Results for crystals that contain magnesium: longitudinal speed of sound, Grüneisen parameter and entropy at 298 K

We calculate longitudinal speed of sound, Grüneisen parameter and entropy at 298 K for 13 crystals that contain magnesium with PBEsol, running VASP 6.6.1, and list the results below.

| crystal | structure | longitudinal speed of sound (km/s) | Grüneisen parameter at 300 K | entropy at 298 K (J/(K·mol of atoms)) |
|---|---|---|---|---|
| MgO | zinc blende | 8.09 | 0.752 | 15.01 |
| KMgH3 | cubic perovskite | 6.84 | 1.094 | 14.45 |
| MgGeP2 | I-42d | 6.02 | 0.372 | 26.36 |
| LiMgRhSn | F-43m | 4.96 | 1.765 | 30.37 |
| LuMg3Sc2 | P-3m1 | 4.66 | 1.238 | 35.03 |
| MgZnSe2 | Cm | 4.37 | 0.515 | 35.28 |
| Ca2Mg3CdSb4 | Cm | 4.18 | 1.288 | 38.38 |
| MgTe | R3m | 3.70 | 0.386 | 38.62 |
| MgPb2Se3 | P-3m1 | 3.63 | 1.949 | 45.17 |
| MgHgSe2 | P3m1 | 3.42 | 0.213 | 41.97 |
| Mg3HgTe4 | P-43m | 3.33 | 0.357 | 42.50 |
| MgCd3Te4 | P-4m2 | 3.31 | 0.507 | 45.31 |
| MgHg2Te3 | P3m1 | 2.94 | 0.423 | 48.60 |

- MgO has the highest longitudinal speed of sound in the table, at 8.09 km/s, and MgHg2Te3 the lowest, at 2.94 km/s.
- The table shows the entropy at 298 K mostly running against the longitudinal speed of sound: higher longitudinal speed of sound, lower entropy at 298 K.
- Compare MgO with KMgH3: the longitudinal speed of sound of MgO is higher (8.09 km/s against 6.84 km/s), and still its entropy at 298 K is higher, at 15.01 J/(K·mol of atoms) against 14.45 J/(K·mol of atoms).